For each of 13 crystals that contain germanium, we calculated the density of states near the Fermi level and volume per atom with RPBE, using VASP 6.6.1, and the results are collected in the table below. With RPBE, we expect volumes a little larger than measured and, for the same reason, densities a little too low.

```
crystal	DOS within 0.2 eV of the Fermi level (states/eV per atom)	volume per atom (Å³)
GePb (zinc blende)	0.21	34.8
TaGe (zinc blende)	0.84	25.7
PtGe (zinc blende)	0.45	22.8
NbGe2Sb (R3m)	0.68	21.7
VGe2Sb (R3m)	0.87	21.0
LaFe2Ge2 (I4/mmm)	0.84	17.9
TiMoGe (R3m)	0.92	17.1
TaGe2 (P6_222)	0.38	16.8
TiVWGe6 (P2)	0.48	15.8
Ir2SiGe (Pmn2_1)	0.55	15.5
Ni2SiGe (Pmn2_1)	0.32	13.3
Co2SiGe (Pmn2_1)	0.48	12.7
Ni4Si3Ge (R3)	0.37	12.2
```

The density of states near the Fermi level is highest for TiMoGe (0.92 states/eV per atom) and lowest for GePb (0.21 states/eV per atom). The density of states near the Fermi level and the volume per atom seem to vary independently in this set of crystals, with no clear pattern linking them.